Calculated values of minimum optical phonon frequency, elastic constant C44 and lattice parameter a for crystals of space group P3m1 that contain phosphorus

Calculations with MACE-MPA-0+D3(BJ), carried out in MACE, gave the minimum optical phonon frequency, elastic constant C44 and lattice parameter a of 11 crystals of space group P3m1 that contain phosphorus shown in the table.

\begin{tabular}{lrrr}
\hline
crystal & min. optical phonon at Γ (cm⁻¹) & C44 (GPa) & a (Å) \\
\hline
In6SbAs2P3 & 24.1 & 17.75 & 4.297 \\
AlIn2AsP2 & 47.4 & 24.99 & 4.107 \\
Zn2PI & 29.2 & 2.08 & 4.050 \\
Ga4SbAs2P & 44.3 & 29.47 & 4.038 \\
Al5InP6 & 46.5 & 32.37 & 3.897 \\
Al3AsP2 & 80.1 & 35.44 & 3.893 \\
CuSbPI & 15.0 & 2.46 & 3.828 \\
GaBSbP & 81.0 & 29.93 & 3.749 \\
CuSbPBr & 44.5 & 13.77 & 3.710 \\
CuSbPCl & 44.9 & 4.86 & 3.613 \\
CuAsPCl & 32.6 & 4.82 & 3.510 \\
\hline
\end{tabular}

In most cases, a higher elastic constant C44 was accompanied by a higher minimum optical phonon frequency. The trend was broken by In6SbAs2P3 and CuSbPCl: although the elastic constant C44 was higher for In6SbAs2P3 (17.75 GPa) than for CuSbPCl (4.86 GPa), the minimum optical phonon frequency of In6SbAs2P3 was lower, at 24.1 cm⁻¹ against 44.9 cm⁻¹. With 29.47 GPa and 29.93 GPa, Ga4SbAs2P and GaBSbP hardly differed in elastic constant C44. Their minimum optical phonon frequency, however, was 44.3 cm⁻¹ and 81.0 cm⁻¹. In the series CuSbPCl 4.86 GPa, CuSbPBr 13.77 GPa, CuSbPI 2.46 GPa, where only one element changed down a group, the elastic constant C44 did not change monotonically. The 4 crystals that contain copper had a mean elastic constant C44 of 6.48 GPa, compared with 24.58 GPa for the remainder.